Calculated minimum optical phonon frequency, elastic constant C11, shear modulus and volume per atom of crystals of four elements

Calculations with PBEsol in VASP 6.6.1 gave the minimum optical phonon frequency, elastic constant C11, shear modulus and volume per atom shown below for 11 crystals of four elements.

| crystal | structure | min. optical phonon at Γ (cm⁻¹) | C11 (GPa) | shear modulus (GPa) | volume per atom (Å³) |
|---|---|---|---|---|---|
| NaInCd2Se4 | I-42m | 41.97 | 51.98 | 11 | 29.24 |
| NaLiHgTe2 | P-4m2 | 31.06 | 49.20 | 11 | 30.14 |
| Cd6TeSe3S2 | P3m1 | 15.60 | 71.91 | 14 | 28.00 |
| BaCdC2O6 | R-3m | -117.09 | 139.78 | 22 | 13.54 |
| AlHgAsSe | R3m | 33.13 | 95.02 | 25 | 25.47 |
| MgSiSbN | P3m1 | 107.24 | 131.14 | 27 | 19.58 |
| ZnBeTeS | R3m | 82.39 | 100.62 | 32 | 20.90 |
| YAg2B2C | I4/mmm | 66.72 | 209.91 | 54 | 13.34 |
| InBAsN | P3m1 | 91.43 | 224.11 | 65 | 14.79 |
| Nb4AlSiN2 | P-6m2 | 85.54 | 291.77 | 96 | 13.47 |
| TaMo2CN2 | P-6m2 | 140.84 | 681.89 | 246 | 10.24 |

The elastic constant C11 and the shear modulus tend to rise together. Where the elastic constant C11 is higher, the shear modulus is mostly higher. One exception is BaCdC2O6 against ZnBeTeS: BaCdC2O6 has the higher elastic constant C11 (139.78 GPa against 100.62 GPa), yet its shear modulus is lower (22 GPa against 32 GPa). The 4 crystals that contain nitrogen have a mean shear modulus of 108 GPa. The others average 24 GPa.

The table reports imaginary phonon frequencies as negative values. Any negative value therefore marks the structure as unstable in the form considered.